Calculated densities of states near the Fermi level for crystals of space group Cmmm

For this part of the report we calculated the densities of states near the Fermi level of 10 crystals of space group Cmmm using LDA in FLEUR MaX-R8.1, and the results are collected in the table. For the crystal structures we relied on a previous relaxation done with PBEsol. The mean atomic mass in the table is not a calculated result, since it follows directly from the formula.

| crystal | DOS within 0.2 eV of the Fermi level (states/eV per atom) | mean atomic mass (u) |
|---|---|---|
| Fe2CoRh | 1.118 | 68 |
| NiCu3 | 0.501 | 62 |
| TiMnGa2 | 0.706 | 61 |
| HfTi2Si3 | 0.524 | 60 |
| Zr4CN3 | 0.270 | 52 |
| ScWO4 | 0.353 | 49 |
| NbVO4 | 0.608 | 35 |
| Cr4CN3 | 0.898 | 33 |
| VMnO4 | 0.526 | 28 |
| VCrO4 | 0.417 | 28 |

Fe2CoRh comes out with the highest density of states near the Fermi level in the table, 1.118 states/eV per atom, while Zr4CN3 has the lowest, 0.270 states/eV per atom. Comparing the density of states near the Fermi level with the mean atomic mass does not show a clear pattern for these crystals. HfTi2Si3 and VMnO4 have nearly the same density of states near the Fermi level (0.524 states/eV per atom and 0.526 states/eV per atom), but their mean atomic masses are clearly different (60 u and 28 u).